### Data set: films with (110) faces and their electron affinity, band gap and surface energy

Below are 11 films with (110) faces. Their electron affinity, band gap and surface energy were computed at the HSE06 level with the unnamed code.

| crystal | crystal structure | film | electron affinity (eV) | band gap (eV) | surface energy (J/m²) |
|---|---|---|---|---|---|
| NiMoO4(110) | Cmcm | 9.4 Å | 3.295 | 3.028 | 2.2 |
| Mg2SbN3(110) | Cmc2_1 | 15.4 Å | 3.718 | 2.437 | 1.8 |
| MgSiO3(110) | Cmcm | 7.7 Å | 2.495 | 4.496 | 1.7 |
| HfO2(110) | Pca2_1 | 10.9 Å | 1.405 | 5.187 | 1.6 |
| MgVO3(110) | Cmcm | 9.3 Å | 2.238 | 3.553 | 1.3 |
| YTaO4(110) | C2/c | 14.2 Å | 1.021 | 5.229 | 1.1 |
| LaNbO4(110) | C2/c | 9.8 Å | 0.869 | 5.292 | 1.0 |
| CdSiP2(110) | I-42d | 6.0 Å | 4.530 | 1.230 | 0.8 |
| Ga2GeTe(110) | I-42d | 8.4 Å | 3.808 | 1.170 | 0.6 |
| Mn2As2O7(110) | C2/m | 15.7 Å | 3.740 | 3.096 | 0.4 |
| ZnCN2(110) | I-42d | 12.4 Å | 2.420 | 4.497 | 0.3 |

The largest band gap in the table belongs to LaNbO4(110), at 5.292 eV. The smallest belongs to Ga2GeTe(110), at 1.170 eV. There is a general trend between the electron affinity and the band gap. It is not strict, but a larger electron affinity mostly means a smaller band gap. An exception to the trend: MgSiO3(110) has a larger electron affinity than MgVO3(110) (2.495 eV against 2.238 eV), but a larger band gap (4.496 eV against 3.553 eV).